Calculations with RPBE in VASP were carried out for 7 crystals of two elements, and the resulting minimum direct gap and mean nearest-neighbour distance are collected in the table. Unlike the other columns, the mean atomic mass is taken from the formula rather than from the calculations.

```
crystal,minimum direct gap (eV),mean atomic mass (u),mean nearest-neighbour distance (Å)
RuSi (P2_13),0.32,64.58,2.402
GeTe (rock salt),0.45,100.11,3.037
GeO2 (rutile),0.84,34.88,1.921
CdS (P6_3mc),1.16,72.23,2.602
GeC (R-3m),1.54,42.32,1.803
CeO2 (fluorite),1.88,57.37,2.384
CdF2 (fluorite),3.50,50.14,2.417
```

Mean atomic mass and mean nearest-neighbour distance follow each other loosely: the crystals with a higher mean atomic mass are mostly those with a larger mean nearest-neighbour distance. Exceptions exist, such as RuSi compared with CdF2. The mean atomic mass of RuSi (64.58 u) is higher than that of CdF2 (50.14 u), but its mean nearest-neighbour distance (2.402 Å) is smaller than 2.417 Å. In terms of mean nearest-neighbour distance, GeTe comes out on top with 3.037 Å, and GeC at the bottom with 1.803 Å.